**Crystals of space group P-6m2, calculated mean nearest-neighbour distance and density**

This table covers 9 crystals of space group P-6m2. Listed are mean nearest-neighbour distance and density, calculated at the PBE level with GPAW 26.7.0. Unlike the other columns, mean atomic mass follows from the formula alone.

| crystal | mean nearest-neighbour distance (Å) | density (g/cm³) | mean atomic mass (u) |
|---|---|---|---|
| TiMo2C3 | 2.1776 | 7.3 | 46 |
| TiMoSi2 | 2.5876 | 5.5 | 50 |
| BaCaO2 | 2.5634 | 4.9 | 52 |
| Fe2GeP | 2.3174 | 6.9 | 54 |
| BaScGeH | 2.5528 | 4.6 | 64 |
| BaAlGa | 2.9633 | 4.2 | 78 |
| Ni6WMo | 2.5350 | 11.0 | 79 |
| TaCo6W | 2.4959 | 12.6 | 90 |
| LuTaS2 | 2.5444 | 8.3 | 105 |

Mean nearest-neighbour distance is largest for BaAlGa (2.9633 Å) and smallest for TiMo2C3 (2.1776 Å). Mean nearest-neighbour distance and density tend to move in opposite directions: where mean nearest-neighbour distance is larger, density is usually lower. TiMoSi2 and BaScGeH do not fit this pattern. Mean nearest-neighbour distance is larger for TiMoSi2 (2.5876 Å against 2.5528 Å), while its density is higher (5.5 g/cm³ against 4.6 g/cm³). BaScGeH and Ni6WMo have nearly the same mean nearest-neighbour distance, 2.5528 Å and 2.5350 Å, but clearly different density: 4.6 g/cm³ against 11.0 g/cm³.